# Effective hole mass, density and volume per atom of crystals of space group I4/m

Listed below are 9 crystals of space group I4/m together with their effective hole mass, density and volume per atom. All values were obtained from r2SCAN calculations performed in VASP.

| crystal | hole mass (mₑ) | density (g/cm³) | volume per atom (Å³) |
|---|---|---|---|
| Ba5TeSe4 | 0.5 | 4.92 | 38.172 |
| ZrSnPb2O6 | 0.9 | 8.64 | 13.843 |
| YAl4N5 | 0.5 | 4.55 | 9.736 |
| YIn4N5 | 0.6 | 7.84 | 13.091 |
| Ca5TeSe4 | 0.4 | 3.88 | 27.535 |
| NbPb2BiO6 | 0.4 | 9.01 | 14.978 |
| YSc4N5 | 0.4 | 4.63 | 12.139 |
| Mg5TeS4 | 0.9 | 3.25 | 19.298 |
| BaZrO3 | 2.3 | 5.31 | 17.291 |

The density does not follow the volume per atom in any evident way within this set. The density of a crystal is obtained by dividing its mean atomic mass by its volume per atom. If the mass is given in u and the volume in Å³, the quotient is multiplied by 1.6605 to give g/cm³. The mean density is 7.65 g/cm³ for the 3 crystals that contain oxygen and 4.84 g/cm³ for the rest of the table. NbPb2BiO6 shows the highest density in the set, 9.01 g/cm³, while Mg5TeS4 shows the lowest, 3.25 g/cm³.